# Formation energy and minimum direct gap of crystals of three elements

The table lists formation energy and minimum direct gap for 10 crystals of three elements, calculated with AM05 in VASP 6.6.1. Mean atomic mass is not a calculated result. It follows from the formula.

| crystal | structure | formation energy (eV/atom) | mean atomic mass (u) | minimum direct gap (eV) |
|---|---|---|---|---|
| GaBP2 | P-4m2 | -0.20 | 36 | 0.654 |
| MgSiAs2 | I-42d | -0.28 | 51 | 1.141 |
| Ga2CdTe4 | I-4 | -0.35 | 109 | 1.144 |
| Ga2AsP | P-4m2 | -0.36 | 61 | 1.089 |
| Al2AsP | P-4m2 | -0.46 | 40 | 1.404 |
| GaCuS2 | I-42d | -0.56 | 49 | 0.897 |
| MgCN2 | R-3m | -0.62 | 16 | 4.649 |
| Sc3C2Cl | P-3m1 | -0.98 | 32 | 0.394 |
| Sc2Sn2Se5 | Cm | -1.06 | 80 | 0.958 |
| Y2MgSe4 | spinel | -1.68 | 74 | 1.273 |

The table gives no clear connection between minimum direct gap and formation energy. Formation energy is highest for GaBP2, at -0.20 eV/atom, and lowest for Y2MgSe4, at -1.68 eV/atom.